The table below lists the volume per atom and density of 15 crystals that contain silicon, calculated with SevenNet-l3i5 in SevenNet 0.13.0. You can get the mean atomic mass from the formula alone, without any calculation of the crystal.

```
crystal       structure  mean atomic mass (u)  volume per atom (Å³)  density (g/cm³)
SiC3               P3m1                  16.0                   8.0              3.3
Mg3CoSi2O8       Pmc2_1                  22.6                  10.7              3.5
CoNiSi         P6_3/mmc                  48.6                  10.9              7.4
NbSi2C3            Imm2                  30.9                  11.6              4.4
Ni2SiGe            P2_1                  54.5                  12.3              7.4
Cu3Pd3Si2          Pmmm                  70.8                  13.3              8.9
VW2Si6             Fmmm                  65.2                  13.4              8.1
TaWMo2Si8          Cmm2                  65.1                  13.9              7.8
TiTaWSi6             P2                  64.6                  14.1              7.6
WSiGe              Amm2                  94.9                  14.5             10.9
Ni2PdPtSiGe3         Pm                  83.1                  14.9              9.3
CoSi           P6_3/mmc                  43.5                  15.2              4.7
Si2Ge              Imma                  42.9                  21.5              3.3
Mg2HfSiAs4          I-4                  69.4                  26.2              4.4
SiSn              P-3m1                  73.4                  28.0              4.3
```

Take the 4 crystals that contain tungsten. Their mean density is 8.6 g/cm³, against 5.5 g/cm³ for the others. Crystals with a higher mean atomic mass mostly have a higher density as well.

An exception is SiSn: its mean atomic mass is higher than that of TiTaWSi6 (73.4 u against 64.6 u), yet its density is lower (4.3 g/cm³ against 7.6 g/cm³). SiSn has heavier atoms, yet it is less dense than TiTaWSi6. The reason is that its atoms take up more room, 28.0 Å³ against 14.1 Å³ per atom, and density is mean atomic mass over volume per atom.

These calculations say nothing about whether each crystal can actually be made. Some exist only on paper.